Results for crystals of space group Imm2: band gaps

For 6 crystals of space group Imm2, the band gaps were calculated with PBE0@PBE, using GPAW, and are collected in the table below. All crystal structures had first been relaxed with LDA, and the calculations start from these. Unlike the other columns, the mean atomic mass comes from the formula alone and was not calculated.

| crystal | band gap (eV) | mean atomic mass (u) |
|---|---|---|
| Ga2InAs3 | 1.60 | 80 |
| Al4GaSb5 | 2.15 | 79 |
| Al4GaAs5 | 2.64 | 55 |
| SrCaSn2O6 | 4.72 | 46 |
| SrCaZr2O6 | 6.43 | 41 |
| Al4GaP5 | 2.86 | 33 |

On the whole, the mean atomic mass and the band gap move in opposite directions: where the mean atomic mass is higher, the band gap is mostly smaller. An exception can be seen in SrCaSn2O6 and Al4GaP5. With a mean atomic mass of 46 u against 33 u, SrCaSn2O6 has the higher mean atomic mass, and still its band gap is larger: 4.72 eV against 2.86 eV for Al4GaP5. Along the series Al4GaP5 2.86 eV, Al4GaAs5 2.64 eV, Al4GaSb5 2.15 eV, where one element moves down its group, the band gap falls at each step.